The table lists the net spin moment per atom and band gap on the k-point mesh of 18 crystals of four elements, which we calculate with r2SCAN in VASP. Before these calculations, we relax the crystal structures with PBE+U. Gaps under 0.1 eV are given as zero. The column for mean atomic mass follows directly from each formula and involves no calculation of the crystal.

```
crystal              net moment per atom (μB)  gap on the k-point mesh (eV)  mean atomic mass (u)
MnNi3Ge2O8 (Pmc2_1)                      0.00                           1.4                    36
Na4VTeO6 (P-1)                           0.00                           0.4                    31
NaTlFeO3 (Fddd)                          0.00                           0.0                    55
Rb2Nb4V2O13 (C2/m)                       0.00                           0.0                    41
SrV2As2O8 (R-3)                          0.00                           0.8                    36
Nb2Co2Ni2O9 (P-3c1)                      0.00                           1.5                    38
RbVPtF6 (Imma)                           0.00                           0.8                    49
Ga2Tl2Co2O9 (Pbam)                       0.01                           0.0                    54
Rb2VW3O12 (Cm)                           0.06                           0.3                    54
SrV4Ni3O12 (P-1)                         0.10                           0.0                    33
Rb2KFe2O4 (Cmcm)                         0.11                           0.6                    43
KNiSi2O6 (C2/c)                          0.16                           0.0                    25
V2Ag3AuO6 (Pc)                           0.17                           0.5                    60
Sr3Nb2CoO9 (C2)                          0.20                           0.0                    43
Cs3CoGe2O7 (C2/c)                        0.31                           0.8                    55
KVRe2O8 (P-3m1)                          0.32                           0.0                    49
Ba3Nb2MnO9 (P-3m1)                       0.33                           1.2                    53
MgCdFeF6 (C2/c)                          0.44                           0.4                    34
```

Sorting by the net spin moment per atom leaves the mean atomic mass without any clear pattern.